Calculated values of formation energy and mean nearest-neighbour distance: crystals that contain titanium

Listed here are 8 crystals that contain titanium together with their formation energy and mean nearest-neighbour distance, as calculated in UPET at the PET-OMat-S level.

| crystal | structure | formation energy (eV/atom) | mean nearest-neighbour distance (Å) |
|---|---|---|---|
| Hf2TiNb2C5 | I4mm | -0.79 | 2.218 |
| TiNi | I4/mmm | -0.37 | 2.512 |
| TiVSi2 | Pmmm | -0.41 | 2.552 |
| TiAl2Co | Heusler | -0.29 | 2.625 |
| TiPdSi2 | Pmmm | -0.51 | 2.670 |
| TiAl4Mo | F222 | -0.20 | 2.694 |
| TiTaW2 | P4/mmm | 0.00 | 2.783 |
| ZrTi2 | P6/mmm | 0.03 | 2.820 |

Crystals with a larger mean nearest-neighbour distance generally have a higher formation energy as well, though not without exception. Compare TiPdSi2 and TiNi: the mean nearest-neighbour distance is larger for TiPdSi2 (2.670 Å as opposed to 2.512 Å), yet the formation energy of TiPdSi2 is lower, at -0.51 eV/atom against -0.37 eV/atom.